### Point defects in crystals that contain tantalum: maximum shift of a host atom and density of states near the Fermi level

This table holds maximum shift of a host atom and density of states near the Fermi level for 17 point defects in crystals that contain tantalum. The values come from LDA calculations in VASP.

| crystal | crystal structure | defect | max. shift of a host atom (Å) | DOS within 0.4 eV of the Fermi level (states/eV per atom) |
|---|---|---|---|---|
| Ta2NbN3 | P-6 | Ta-on-Nb antisite, cell of 36 atoms | 0.008 | 0.11 |
| TaNbC2 | P4/mmm | C vacancy (next to 2 Nb and 4 Ta), cell of 31 atoms | 0.090 | 0.35 |
| TiTaAl6 | Cmmm | Al vacancy (site 3 of 3), cell of 31 atoms | 0.051 | 0.43 |
| Ta3Nb2C5 | C2/m | Ta-on-Nb antisite, cell of 30 atoms | 0.013 | 0.33 |
| TaNbCN | R3m | C vacancy, cell of 27 atoms | 0.055 | 0.34 |
| TaNb2N3 | P-6m2 | Ta vacancy, cell of 23 atoms | 0.111 | 0.28 |
| TaNbVC3 | P3m1 | V vacancy, cell of 23 atoms | 0.099 | 0.33 |
| ZrTaC2 | R-3m | H interstitial, cell of 29 atoms | 0.079 | 0.27 |
| TaNbVN3 | P3m1 | Nb-on-V antisite, cell of 24 atoms | 0.046 | 0.14 |
| Ta2NbAl9 | C2/m | N interstitial, cell of 37 atoms | 0.131 | 0.22 |
| HfTaC2 | R-3m | Hf-on-Ta antisite, cell of 28 atoms | 0.031 | 0.25 |
| Ta3SnS6 | P6_3/mcm | Ta-on-Sn antisite, cell of 40 atoms | 0.497 | 0.29 |
| ZrHfTa2Si4 | Pmm2 | Hf vacancy, cell of 31 atoms | 0.205 | 0.56 |
| HfTaCN | R3m | Ta vacancy, cell of 27 atoms | 0.125 | 0.22 |
| TiTaCo6 | P4/mmm | Ta-on-Ti antisite, cell of 32 atoms | 0.023 | 1.13 |
| TaS2 | – | S vacancy, sheet, cell of 35 atoms | 0.439 | 0.33 |
| TaNbN2 | P-6m2 | Nb-on-Ta antisite, cell of 36 atoms | 0.009 | 0.10 |

The Ta-on-Sn antisite in Ta3SnS6 has the largest maximum shift of a host atom in the table (0.497 Å), and the Ta-on-Nb antisite in Ta2NbN3 has the smallest (0.008 Å). The maximum shift of a host atom does not follow the density of states near the Fermi level in any clear way here.